# Table of maximum zone-centre phonon frequency without LO shift and volume per atom for crystals of three elements

The table lists the maximum zone-centre phonon frequency without LO shift and volume per atom of 7 crystals of three elements, calculated with PET-MAD-S 1.6 in UPET 0.3.1.

| crystal | structure | max. phonon at Γ, no LO shift (cm⁻¹) | volume per atom (Å³) |
|---|---|---|---|
| B2PN | R3m | 1007 | 8.8 |
| Ta3VC4 | Pm-3m | 589 | 10.7 |
| Ti3NbSi8 | Cm | 463 | 14.3 |
| Cu2PBr | R3m | 374 | 19.5 |
| Li2AgSb | Cmcm | 351 | 20.7 |
| BaCuTe2 | P4/nmm | 188 | 30.8 |
| Cd3Te2Se | I-4m2 | 164 | 33.0 |

Ordered by maximum zone-centre phonon frequency without LO shift, the crystals fall in exactly the reverse sequence of their order by volume per atom. The volume per atom ranges from 8.8 Å³ for B2PN to 33.0 Å³ for Cd3Te2Se.